We calculate the Fermi velocity and density of 13 crystals that contain aluminium with PBEsol, using GPAW, and collect the results in the table below. Note the difference in origin: the calculations give the other values, while the formula gives the mean atomic mass.

| crystal | structure | mean Fermi velocity (×10⁵ m/s) | density (g/cm³) | mean atomic mass (u) |
|---|---|---|---|---|
| AlCoCu2 | P4mm | 3.6 | 7.6 | 53.25 |
| AlInAu | half-Heusler | 12.3 | 9.1 | 112.92 |
| Al2FeRh | Heusler | 3.9 | 7.1 | 53.18 |
| Li2AlPd | F-43m | 8.4 | 4.4 | 36.82 |
| Al2CuAg | P-3m1 | 10.1 | 5.6 | 56.34 |
| AlFe2Rh | P4/mmm | 2.8 | 8.1 | 60.40 |
| Al2In | CdI2 type | 13.0 | 4.8 | 56.26 |
| HfAlCoRh | P4mm | 3.6 | 10.6 | 91.83 |
| Sc2ZnAl | Heusler | 3.4 | 4.1 | 45.57 |
| Al2CuAg | P3m1 | 8.6 | 6.2 | 56.34 |
| AlCu3 | Cu3Au type | 10.6 | 7.5 | 54.41 |
| AlW3 | R-3m | 4.7 | 15.5 | 144.63 |
| AlCu2W | Heusler | 2.6 | 10.6 | 84.48 |

- Of all entries, AlW3 shows the highest density (15.5 g/cm³) and Sc2ZnAl the lowest (4.1 g/cm³).
- In general, a higher density goes with a higher mean atomic mass in this table.
- AlCoCu2 and Al2CuAg (P-3m1) go against the tendency. The density of AlCoCu2 is higher (7.6 g/cm³, compared with 5.6 g/cm³), and still its mean atomic mass is lower: 53.25 u compared with 56.34 u.
- Why is Al2CuAg (P-3m1) less dense than AlCoCu2 when its atoms weigh more? Its atoms occupy 16.65 Å³ each, while those of AlCoCu2 occupy 11.56 Å³, and this more than makes up for the extra mass.